# Films that contain titanium, work function and density of states near the Fermi level

The numbers in this table are calculated, not measured: work function and density of states near the Fermi level for 10 films that contain titanium, from LDA runs in VASP. All geometries had been relaxed with PBE before this step.

| crystal | crystal structure | film | work function (eV) | DOS within 0.2 eV of the Fermi level (states/eV per atom) |
|---|---|---|---|---|
| ZrTiC2(110) | P4/mmm | 9.1 Å | 4.3 | 0.18 |
| Ti3Se2O4(001) | – | 9 Å, Se at the surface | 5.7 | 0.50 |
| ZrTiN2(11-20) | P-6m2 | 9.2 Å | 3.8 | 0.53 |
| TiC(110) | rock salt | 4.6 Å | 4.4 | 0.54 |
| TiN(110) | rock salt | 6.0 Å | 3.7 | 0.56 |
| HfTiSi4(010) | Amm2 | 7.2 Å | 4.7 | 0.73 |
| TiMoSi2(100) | Pmn2_1 | 7.9 Å | 4.6 | 0.75 |
| TiAl4(100) | C2/m | 7.2 Å | 4.6 | 0.76 |
| TiGe2(001) | Fddd | 11.0 Å | 4.4 | 0.78 |
| TiMo(100) | Cmmm | 6.3 Å | 3.9 | 1.54 |

There is no obvious pattern linking density of states near the Fermi level to work function among these crystals. The work function runs from 3.7 eV for TiN(110) up to 5.7 eV for Ti3Se2O4(001).